**Values of minimum direct gap, ionisation energy and electron affinity across sheets that contain bismuth**

We ran HSEsol calculations in VASP 6.6.1 on 6 sheets that contain bismuth and collected their minimum direct gap, ionisation energy and electron affinity in the table below. We did not relax the structures again here. They come from an earlier relaxation with PBE.

```
crystal        minimum direct gap (eV)  ionisation energy (eV)  electron affinity (eV)
Bi2Sb2Te3SeS2                      1.2                   5.763                    4.82
GeBi2Te4                           1.5                   5.633                    4.32
Bi2Se2S                            1.7                   6.548                    5.14
Bi2S3                              2.0                   6.976                    5.35
Bi2Te3                             1.7                   5.906                    4.60
Bi2Se3                             1.7                   6.519                    5.15
```

No crystal in the table has an ionisation energy above that of Bi2S3 (6.976 eV) or below that of GeBi2Te4 (5.633 eV). There is a rough trend in the table: a larger electron affinity mostly comes with a higher ionisation energy. Take Bi2Sb2Te3SeS2 (electron affinity 4.82 eV, ionisation energy 5.763 eV) and Bi2Te3 (electron affinity 4.60 eV, ionisation energy 5.906 eV). The first has the larger electron affinity, but its ionisation energy is lower, which goes against the trend.